Crystals with the fcc structure: mean nearest-neighbour distance, Fermi velocity and density of states near the Fermi level

Included here are 14 crystals with the fcc structure, each with its mean nearest-neighbour distance, Fermi velocity and density of states near the Fermi level. The calculations were carried out in VASP at the TPSS level.

| crystal | mean nearest-neighbour distance (Å) | mean Fermi velocity (×10⁵ m/s) | DOS within 0.2 eV of the Fermi level (states/eV per atom) |
|---|---|---|---|
| Sn | 3.374 | 14.6 | 0.541 |
| In | 3.330 | 14.5 | 0.462 |
| Ag | 2.892 | 14.2 | 0.265 |
| Au | 2.912 | 13.5 | 0.283 |
| Cu | 2.534 | 11.1 | 0.295 |
| Ru | 2.677 | 6.8 | 1.071 |
| Rh | 2.689 | 6.1 | 1.293 |
| Mo | 2.821 | 5.4 | 1.267 |
| Pt | 2.789 | 4.2 | 1.817 |
| Co | 2.465 | 3.9 | 1.102 |
| Ti | 2.885 | 3.5 | 1.646 |
| Cr | 2.533 | 3.3 | 1.730 |
| Ni | 2.457 | 3.0 | 1.520 |
| Pd | 2.761 | 2.9 | 2.139 |

The largest mean nearest-neighbour distance in the table belongs to Sn (3.374 Å), and the smallest to Ni (2.457 Å). As a rule, though not without exception, a larger mean nearest-neighbour distance is accompanied by a higher Fermi velocity in this set. Ti and Cu go against this tendency. The mean nearest-neighbour distance of Ti is larger (2.885 Å compared with 2.534 Å), but its Fermi velocity, at 3.5 ×10⁵ m/s, is lower than the 11.1 ×10⁵ m/s of Cu. Although their mean nearest-neighbour distance is almost identical, 2.892 Å for Ag and 2.885 Å for Ti, the two differ markedly in Fermi velocity: 14.2 ×10⁵ m/s against 3.5 ×10⁵ m/s.